**Table of maximum atomic spin moment, degree of spin polarisation near the Fermi level and density of states near the Fermi level for crystals that contain arsenic**

This table gives the maximum atomic spin moment, degree of spin polarisation near the Fermi level and density of states near the Fermi level of 7 crystals that contain arsenic, as obtained from AM05 calculations carried out in SIESTA. The geometries entering these calculations come from a prior relaxation with PBEsol.

```
crystal,max. spin moment of an atom (μB),degree of spin polarisation (%),DOS within 0.2 eV of the Fermi level (states/eV per atom)
MnAs (Pnma),1.66,37,0.551
KFe2As2 (I4/mmm),0.82,66,0.867
FeAs (P6_3/mmc),1.64,49,1.363
FeAs (NiAs type),0.95,37,0.951
FeAs (rock salt),2.20,65,1.552
FeAs (Pnma),0.50,64,0.813
Mn2AsP (Pmc2_1),1.54,52,0.531
```

The maximum atomic spin moment hardly distinguishes MnAs (1.66 μB) from FeAs (P6_3/mmc) (1.64 μB), but the degree of spin polarisation near the Fermi level does: 37 % against 49 %. No clear trend links the degree of spin polarisation near the Fermi level to the maximum atomic spin moment in this table.